Crystals of space group P3m1 that contain nitrogen: lattice parameters a

The lattice parameters a of 7 crystals of space group P3m1 that contain nitrogen are shown below. They were computed with Quantum ESPRESSO at the rVV10 level. The mean atomic mass depends only on the formula. The calculations do not affect it.

```json
[
  {"crystal": "AlGa2N3", "mean atomic mass (u)": 34.7, "a (Å)": 3.20},
  {"crystal": "NbAlN2", "mean atomic mass (u)": 37.0, "a (Å)": 3.18},
  {"crystal": "NbVN2", "mean atomic mass (u)": 43.0, "a (Å)": 3.13},
  {"crystal": "NbGaN2", "mean atomic mass (u)": 47.7, "a (Å)": 3.23},
  {"crystal": "WMoN2", "mean atomic mass (u)": 77.0, "a (Å)": 2.96},
  {"crystal": "TiWN", "mean atomic mass (u)": 81.9, "a (Å)": 3.02},
  {"crystal": "W2MoN3", "mean atomic mass (u)": 84.3, "a (Å)": 2.95}
]
```

The smallest lattice parameter a is found for W2MoN3, with 2.95 Å. The largest is found for NbGaN2, with 3.23 Å. The table shows a tendency. The larger the lattice parameter a, the lower the mean atomic mass, in most cases.

Compare NbGaN2 and NbAlN2. The lattice parameter a is 3.23 Å for NbGaN2 and 3.18 Å for NbAlN2. The mean atomic mass is 47.7 u for NbGaN2 and 37.0 u for NbAlN2. So NbGaN2 has the larger lattice parameter a but the higher mean atomic mass. The table holds 3 crystals that contain tungsten. The mean lattice parameter a is 2.98 Å for these and 3.19 Å for the rest.